# Density and maximum atomic spin moment of crystals that contain tin

The table we put together listed the density and maximum atomic spin moment of 8 crystals that contain tin, all calculated with LDA in SIESTA.

```
crystal     structure  density (g/cm³)  max. spin moment of an atom (μB)
CoCuAu4Sn2       I4mm            14.29                              1.08
InCo3Au3Sn       Pmm2            12.74                              1.80
Mn6SiSnC2      P4/mmm             7.86                              0.91
MnSn2          P4/mmm             7.74                              2.80
VSn3O8           Immm             6.43                              0.90
VSn3Se8         P-3m1             6.15                              0.90
VSnSe4          P-3m1             6.08                              1.41
MnAg2SnS4       I-42m             4.94                              3.76
```

Put side by side, density and maximum atomic spin moment showed no clear relation for these crystals. Mn6SiSnC2 and MnSn2 had nearly the same density, 7.86 g/cm³ and 7.74 g/cm³, but clearly different maximum atomic spin moments, 0.91 μB and 2.80 μB. When we split the table, the 3 crystals that contain manganese averaged a maximum atomic spin moment of 2.49 μB and the rest one of 1.22 μB.

Volumes from LDA are usually a bit smaller than measured ones, and the densities correspondingly a bit too high.